Bismuth-doped crystals: calculated maximum atomic spin moment and density of states near the Fermi level

In the table, calculated values of the maximum atomic spin moment and density of states near the Fermi level are given for 7 bismuth-doped crystals. The calculations were performed with the unnamed code at the r2SCAN level. The geometries used were obtained from a preceding relaxation with PBE.

```
crystal     crystal structure                             defect  max. spin moment of an atom (μB)  DOS within 0.4 eV of the Fermi level (states/eV per atom)
Ti3WO8                   Cmmm         Bi-doped, cell of 24 atoms                               0.4                                                       0.24
MgTiSnTe4                   –  Bi-doped, sheet, cell of 28 atoms                               0.8                                                       0.45
Ba2TiRuO6              P4/mmm         Bi-doped, cell of 40 atoms                               1.3                                                       0.20
FeSb3                    Im-3         Bi-doped, cell of 32 atoms                               1.3                                                       0.46
Hf2TiVN4                 P2/m         Bi-doped, cell of 32 atoms                               1.9                                                       0.30
CrMoCN                   P3m1         Bi-doped, cell of 36 atoms                               2.0                                                       0.50
Ga4FeAgSe8                 C2         Bi-doped, cell of 28 atoms                               3.4                                                       0.21
```

No clear relation between the density of states near the Fermi level and the maximum atomic spin moment is apparent in this table. The extremes of the density of states near the Fermi level are given by Bi-doped CrMoCN with 0.50 states/eV per atom at the upper end and by Bi-doped Ba2TiRuO6 with 0.20 states/eV per atom at the lower end.